This table gives calculated values of the density of states near the Fermi level, maximum shift of a host atom and outward shift of the neighbours for 11 titanium vacancies in crystals that contain carbon. The calculations used r2SCAN and were carried out in VASP.

```
crystal	crystal structure	defect	DOS within 0.4 eV of the Fermi level (states/eV per atom)	max. shift of a host atom (Å)	mean outward shift of neighbours (Å)
Ti2C	Fd-3m	Ti vacancy, cell of 23 atoms	0.65	0.1	0.08
Ti8C5	R-3m	Ti vacancy (3-fold site), cell of 25 atoms	0.57	0.1	0.09
Ti2GeC	P6_3/mmc	Ti vacancy, cell of 31 atoms	0.35	0.1	0.09
Ti2NbCN2	P3m1	Ti vacancy (next to 6 N), cell of 23 atoms	0.33	0.1	0.09
Ti3CN2	I4/mmm	Ti vacancy (next to 4 C and 2 N), cell of 29 atoms	0.29	0.1	0.05
HfTi2C3	P-3m1	Ti vacancy, cell of 23 atoms	0.27	0.1	0.08
TiTaNbC3	I4mm	Ti vacancy, cell of 29 atoms	0.26	0.1	0.07
HfTiC2	P4/mmm	Ti vacancy, cell of 31 atoms	0.25	0.2	0.14
TiTa3C4	Cmmm	Ti vacancy, cell of 31 atoms	0.24	0.1	0.07
Hf3TiC4	Pmmm	Ti vacancy, cell of 31 atoms	0.24	0.2	0.13
ZrTiCN	P4/mmm	Ti vacancy, cell of 31 atoms	0.22	0.2	0.19
```

The density of states near the Fermi level ranges from 0.22 states/eV per atom for the Ti vacancy in ZrTiCN to 0.65 states/eV per atom for the Ti vacancy in Ti2C. A larger maximum shift of a host atom is, for the most part, accompanied by a lower density of states near the Fermi level. One deviation concerns the Ti vacancy in HfTiC2 and the Ti vacancy in TiTa3C4. The maximum shift of a host atom is larger for the Ti vacancy in HfTiC2, at 0.2 Å against 0.1 Å, but the density of states near the Fermi level of the Ti vacancy in HfTiC2, 0.25 states/eV per atom, is higher than that of the Ti vacancy in TiTa3C4, 0.24 states/eV per atom.